Mean nearest-neighbour distance and minimum direct gap for a set of single layers

Below are 7 single layers with their mean nearest-neighbour distance and minimum direct gap, all calculated with PBE using VASP.

| crystal | mean nearest-neighbour distance (Å) | minimum direct gap (eV) |
|---|---|---|
| BiPS3 | 2.3465 | 0.779 |
| GeSnI4 | 3.0787 | 2.348 |
| AlN | 1.8049 | 3.619 |
| Sr3SnO4 | 2.3220 | 2.086 |
| Bi4Te2Se3S | 2.9460 | 1.112 |
| ZrTi3S8 | 2.4382 | 0.269 |
| HfMoSnS6 | 2.4715 | 0.313 |

The largest minimum direct gap belongs to AlN, at 3.619 eV, and the smallest minimum direct gap to ZrTi3S8, at 0.269 eV. No clear link between minimum direct gap and mean nearest-neighbour distance appears in these data. Split the table: 4 crystals contain sulfur, with a mean minimum direct gap of 0.618 eV. The others average 2.684 eV.